The table below lists the density, formation energy and volume per atom of 13 crystals that contain palladium, as calculated with PBE+D3(BJ) in GPAW.

```
crystal      structure  density (g/cm³)  formation energy (eV/atom)  volume per atom (Å³)
PdPtTe2Se2          Pm            9.183                      -0.357                 21.54
PdPtTe2SeS          Pm            8.874                      -0.364                 20.82
PdPtTe2S2           Pm            8.625                      -0.371                 19.92
PdTe2        CdI2 type            8.451                      -0.353                 23.69
PdAs2           I4/mmm            8.347                      -0.066                 16.99
NiPdTe4           P2/m            8.240                      -0.309                 22.69
HfPd2Te4Se2       P3m1            8.217                      -0.462                 23.79
Pd3TeSe5          P3m1            7.770                      -0.302                 19.99
TaNbPdSe6           Cm            7.446                      -0.684                 21.16
Ta2PdSe3S3          Cm            7.389                      -0.822                 20.01
Ta2PdSeS5           Cm            6.840                      -0.923                 19.09
PdS2              Pbca            5.181                      -0.370                 18.22
PdS2          P6_3/mmc            4.686                       0.013                 20.14
```

No crystal in the table exceeded PdS2 (P6_3/mmc) in formation energy (0.013 eV/atom), and none fell below Ta2PdSeS5 (-0.923 eV/atom). The values did not reveal any clear connection between the density and the formation energy.